## Table of volume per atom, formation energy and density of states near the Fermi level for crystals of space group P4mm

We calculate the volume per atom, formation energy and density of states near the Fermi level of 8 crystals of space group P4mm with LDA, using GPAW 26.7.0, and collect the results in the table below. Volumes from LDA tend to come out a little too small, which makes the densities a little too high.

| crystal | volume per atom (Å³) | formation energy (eV/atom) | DOS within 0.2 eV of the Fermi level (states/eV per atom) |
|---|---|---|---|
| Al3NiIrRu | 12.502 | -0.7809 | 0.3 |
| Zr2InAg | 20.056 | -0.1193 | 0.8 |
| Al3NiPtIr | 12.872 | -0.8465 | 0.3 |
| ZnAlGe | 16.818 | 0.1823 | 0.4 |
| Zr3Ag3Sn2 | 19.172 | -0.2982 | 0.4 |
| Hf2InAg | 19.565 | -0.1609 | 0.7 |
| Ti2InAg | 16.980 | -0.0807 | 1.0 |
| ZnAlGa | 16.387 | 0.0790 | 0.3 |

Zr2InAg has the largest volume per atom in the table, 20.056 Å³, and Al3NiIrRu has the smallest, 12.502 Å³. As the volume per atom rises, the density of states near the Fermi level tends to rise too. Hf2InAg does not fit this tendency: its volume per atom is larger than that of Ti2InAg (19.565 Å³ against 16.980 Å³), yet its density of states near the Fermi level is lower, 0.7 states/eV per atom against 1.0 states/eV per atom. Averaged over the 4 crystals that contain aluminium, the volume per atom comes to 14.645 Å³. The other crystals give a mean of 18.943 Å³. Only one element changes in Ti2InAg 16.980 Å³, Zr2InAg 20.056 Å³, Hf2InAg 19.565 Å³, moving down its group, yet the volume per atom goes up at some steps and down at others. Compare ZnAlGe with Ti2InAg. Their volumes per atom almost match, at 16.818 Å³ and 16.980 Å³, while their densities of states near the Fermi level differ clearly, at 0.4 states/eV per atom and 1.0 states/eV per atom.